### Calculated mean nearest-neighbour distance and surface energy of films with (110) faces that contain gold

Using UPET and PET-OMat-S, we calculated the mean nearest-neighbour distance and surface energy for 19 films with (110) faces that contain gold, and the table shows the results.

| crystal | crystal structure | film | mean nearest-neighbour distance (Å) | surface energy (J/m²) |
|---|---|---|---|---|
| Fe2CoAu(110) | Pmmm | 6.5 Å | 2.465 | 1.53 |
| CoAu(110) | P4/mmm | 3.9 Å | 2.491 | 1.20 |
| TiZn2Ni2Au(110) | P4mm | 4.2 Å | 2.492 | 1.33 |
| Ni2AuIr(110) | Pmmm | 4.3 Å | 2.538 | 1.59 |
| GaCoAgAu(110) | P4mm | 8.2 Å | 2.549 | 0.94 |
| CuAuPtRu(110) | Pmm2 | 4.5 Å | 2.578 | 1.34 |
| TiCu2Au(110) | P4/mmm | 6.7 Å | 2.624 | 1.35 |
| Ni2AuSn(110) | Heusler | 4.3 Å | 2.632 | 1.00 |
| Ga2Au(110) | antifluorite | 4.4 Å | 2.641 | 0.65 |
| Zn2AuPd(110) | Heusler | 6.6 Å | 2.665 | 0.83 |
| ScAuGe(110) | half-Heusler | 6.7 Å | 2.697 | 1.27 |
| VAu4(110) | I4/m | 9.1 Å | 2.789 | 1.07 |
| MgAu(110) | CsCl type | 9.2 Å | 2.821 | 0.80 |
| In4Au(110) | Ccce | 5.6 Å | 2.836 | 0.35 |
| Au(110) | bcc | 6.9 Å | 2.860 | 0.80 |
| AgAu(110) | P4/mmm | 8.2 Å | 2.889 | 0.84 |
| Ag8Au(110) | I4/mmm | 18.2 Å | 2.920 | 0.81 |
| La2ZnAu(110) | P4/mmm | 5.4 Å | 3.029 | 0.67 |
| AuSn(110) | P4/mmm | 19.5 Å | 3.037 | 0.39 |

There is a clear tendency here for a higher surface energy to come with a smaller mean nearest-neighbour distance. AgAu(110) and Ga2Au(110) go against this trend. AgAu(110) has the higher surface energy (0.84 J/m² against 0.65 J/m²), yet its mean nearest-neighbour distance is larger, at 2.889 Å against 2.641 Å. Split the table in two. The 3 crystals that contain nickel average 1.31 J/m² in surface energy, the others 0.93 J/m². Of all the crystals here, Ni2AuIr(110) has the highest surface energy (1.59 J/m²) and In4Au(110) the lowest (0.35 J/m²).